### Band gap, effective hole mass and volume per atom for a set of crystals that contain hafnium

The 14 crystals that contain hafnium in the table are listed with their band gap, effective hole mass and volume per atom. These were obtained from calculations with r2SCAN in VASP 6.6.1. The mean atomic mass requires no calculation beyond the formula.

<table>
<tr><th>crystal</th><th>structure</th><th>band gap (eV)</th><th>hole mass (mₑ)</th><th>mean atomic mass (u)</th><th>volume per atom (Å³)</th></tr>
<tr><td>HfSnS4</td><td>P-4m2</td><td>1.5</td><td>0.7</td><td>71</td><td>23.33</td></tr>
<tr><td>ZrHf3Se8</td><td>P1</td><td>1.0</td><td>0.3</td><td>105</td><td>22.92</td></tr>
<tr><td>Hf3SnS8</td><td>P2</td><td>0.5</td><td>0.4</td><td>76</td><td>21.96</td></tr>
<tr><td>Zr3HfS8</td><td>P-4m2</td><td>1.2</td><td>0.4</td><td>59</td><td>20.67</td></tr>
<tr><td>SrHfO3</td><td>P6_3/mmc</td><td>4.3</td><td>1.6</td><td>63</td><td>14.39</td></tr>
<tr><td>ZrHfSn2O6</td><td>P4mm</td><td>1.6</td><td>0.5</td><td>60</td><td>14.24</td></tr>
<tr><td>HfPbO3</td><td>Amm2</td><td>3.1</td><td>0.6</td><td>87</td><td>14.18</td></tr>
<tr><td>CaHfO3</td><td>P6_3/mmc</td><td>4.3</td><td>1.6</td><td>53</td><td>13.99</td></tr>
<tr><td>HfTiPb2O6</td><td>R3m</td><td>2.9</td><td>0.6</td><td>74</td><td>13.27</td></tr>
<tr><td>Hf5SiN8</td><td>F-43m</td><td>1.5</td><td>0.7</td><td>74</td><td>12.28</td></tr>
<tr><td>HfGe2N4</td><td>spinel</td><td>2.8</td><td>0.9</td><td>54</td><td>11.07</td></tr>
<tr><td>ZrHf3O8</td><td>P-43m</td><td>4.9</td><td>1.3</td><td>63</td><td>10.86</td></tr>
<tr><td>ZrHfTi2O8</td><td>I-4</td><td>3.6</td><td>1.8</td><td>41</td><td>10.65</td></tr>
<tr><td>HfSi5N8</td><td>R-3m</td><td>2.5</td><td>0.6</td><td>31</td><td>9.15</td></tr>
</table>

- Highest value of effective hole mass: ZrHfTi2O8, 1.8 mₑ. Lowest value: ZrHf3Se8, 0.3 mₑ.
- The band gap and the effective hole mass tend to rise together.
- ZrHf3O8 and ZrHfTi2O8 run against this tendency. ZrHf3O8 has the larger band gap, 4.9 eV against 3.6 eV, but its effective hole mass, 1.3 mₑ, is smaller than the 1.8 mₑ of ZrHfTi2O8.
- Likewise, HfPbO3 has a larger band gap than HfSnS4 (3.1 eV vs. 1.5 eV) and nevertheless a smaller effective hole mass (0.6 mₑ vs. 0.7 mₑ).
- Of the crystals in the table, 7 contain oxygen. Their mean effective hole mass is 1.1 mₑ, against 0.6 mₑ for the remaining ones.